# Density and volume per atom of crystals that contain sulfur

This entry holds the density and volume per atom of 15 crystals that contain sulfur, as calculated with r2SCAN+SOC in VASP. The mean atomic mass is not a calculated result. It follows directly from the formula.

| crystal | structure | mean atomic mass (u) | density (g/cm³) | volume per atom (Å³) |
|---|---|---|---|---|
| PbS | rock salt | 120 | 7.54 | 26.36 |
| GeSnTeS | P4/mmm | 88 | 5.63 | 25.88 |
| Sn2SeS | Pmm2 | 87 | 5.50 | 26.32 |
| GeS | rock salt | 52 | 4.43 | 19.61 |
| SnS | rock salt | 75 | 5.14 | 24.35 |
| NaCSN | R3m | 20 | 1.74 | 19.37 |
| Sn3PbSe2S2 | P4/mmm | 98 | 6.20 | 26.28 |
| Pb2SeS | P4/mmm | 131 | 7.85 | 27.80 |
| Sn3PbS4 | Pm-3m | 86 | 5.77 | 24.86 |
| PbS | NiAs type | 120 | 7.45 | 26.67 |
| SnPb4Se2S3 | I4/mmm | 120 | 7.35 | 27.14 |
| PbS | zinc blende | 120 | 5.54 | 35.84 |
| HgS | zinc blende | 116 | 7.43 | 25.99 |
| NbS | NiAs type | 62 | 6.56 | 15.81 |
| ZnPb3S4 | R-3m | 102 | 7.18 | 23.58 |

Of all entries, PbS (zinc blende) shows the largest volume per atom (35.84 Å³) and NbS the smallest (15.81 Å³). In most pairs of crystals, the one with the larger volume per atom also has the higher mean atomic mass.

Compare Sn2SeS and ZnPb3S4: volume per atom 26.32 Å³ and 23.58 Å³, mean atomic mass 87 u and 102 u. Here the crystal with the larger volume per atom has the lower mean atomic mass, against the trend. The series GeS 19.61 Å³, SnS 24.35 Å³, PbS (rock salt) 26.36 Å³ shows the volume per atom increasing with each step down the group.